Volume per atom, effective hole mass and density of crystals that contain gallium

Each of the 13 crystals that contain gallium in the table was calculated with r2SCAN in the unnamed plane-wave code, and the columns give the volume per atom, effective hole mass and density that came out.

```json
[
  {"crystal": "LiMg2GaS4", "structure": "I-42m", "volume per atom (Å³)": 21.5, "hole mass (mₑ)": 0.75, "density (g/cm³)": 2.5},
  {"crystal": "Y3Ga2InN6", "structure": "P3m1", "volume per atom (Å³)": 15.5, "hole mass (mₑ)": 0.75, "density (g/cm³)": 5.4},
  {"crystal": "Al2Ga3InN6", "structure": "Cm", "volume per atom (Å³)": 11.7, "hole mass (mₑ)": 0.66, "density (g/cm³)": 5.5},
  {"crystal": "GaAl3N4", "structure": "P-43m", "volume per atom (Å³)": 10.7, "hole mass (mₑ)": 0.64, "density (g/cm³)": 4.0},
  {"crystal": "Al3GaIn2P6", "structure": "P-4m2", "volume per atom (Å³)": 22.1, "hole mass (mₑ)": 0.29, "density (g/cm³)": 3.5},
  {"crystal": "SrCa2Ga3Ge3H3", "structure": "R3", "volume per atom (Å³)": 18.0, "hole mass (mₑ)": 0.28, "density (g/cm³)": 4.6},
  {"crystal": "AlGa2Ag3Se6", "structure": "C2", "volume per atom (Å³)": 24.7, "hole mass (mₑ)": 0.26, "density (g/cm³)": 5.4},
  {"crystal": "Al2GaB3As6", "structure": "P3m1", "volume per atom (Å³)": 18.2, "hole mass (mₑ)": 0.26, "density (g/cm³)": 4.6},
  {"crystal": "Al4GaAs5", "structure": "I-4", "volume per atom (Å³)": 22.9, "hole mass (mₑ)": 0.24, "density (g/cm³)": 4.0},
  {"crystal": "GaB4As5", "structure": "Cm", "volume per atom (Å³)": 15.3, "hole mass (mₑ)": 0.23, "density (g/cm³)": 5.3},
  {"crystal": "Al4GaSb5", "structure": "I-4", "volume per atom (Å³)": 29.3, "hole mass (mₑ)": 0.18, "density (g/cm³)": 4.4},
  {"crystal": "AlGa2SbAs2", "structure": "Pm", "volume per atom (Å³)": 24.8, "hole mass (mₑ)": 0.14, "density (g/cm³)": 4.9},
  {"crystal": "AlGaSbAs", "structure": "Cm", "volume per atom (Å³)": 25.8, "hole mass (mₑ)": 0.13, "density (g/cm³)": 4.7}
]
```

- If you compare two crystals from the table, the one with the larger volume per atom usually has the smaller effective hole mass.
- Compare Al3GaIn2P6 with GaB4As5. Although Al3GaIn2P6 has a larger volume per atom (22.1 Å³ versus 15.3 Å³), its effective hole mass is larger (0.29 mₑ versus 0.23 mₑ).
- LiMg2GaS4 and GaAl3N4 do not follow the tendency either. With 21.5 Å³ for LiMg2GaS4 and 10.7 Å³ for GaAl3N4, the volume per atom is larger for LiMg2GaS4, while the effective hole mass is larger for LiMg2GaS4, at 0.75 mₑ against 0.64 mₑ.
- With nearly equal volume per atom (15.5 Å³ and 15.3 Å³), Y3Ga2InN6 and GaB4As5 still end up with quite different values of the effective hole mass, 0.75 mₑ and 0.23 mₑ.
- If we split the table into the 3 crystals that contain nitrogen and the rest, the mean effective hole mass comes out at 0.68 mₑ and 0.28 mₑ respectively.